The table lists elastic constant C44 and Poisson's ratio for 8 crystals of space group P6_3/mmc, all computed with PBEsol in the unnamed code.

```
crystal  C44 (GPa)  Poisson's ratio
WB2         240.16             0.22
LuTaN2      201.90             0.22
GaInO3       92.64             0.32
Ti2AlB       83.82             0.23
ThAl3        75.29             0.29
PaPt3        40.90             0.37
GaInS3       37.12             0.35
GaInSe3      26.08             0.38
```

At 240.16 GPa, the elastic constant C44 of WB2 is the highest here. The elastic constant C44 of GaInSe3, 26.08 GPa, is the lowest. A higher elastic constant C44 usually goes with a lower Poisson's ratio.

An exception: GaInO3 has a higher elastic constant C44 than Ti2AlB (92.64 GPa, 83.82 GPa), and still its Poisson's ratio is higher (0.32, 0.23). Going down the group (GaInO3 92.64 GPa, GaInS3 37.12 GPa, GaInSe3 26.08 GPa), the elastic constant C44 falls at each step. For the 3 entries that contain indium, the elastic constant C44 averages 51.95 GPa. The remaining ones average 128.41 GPa.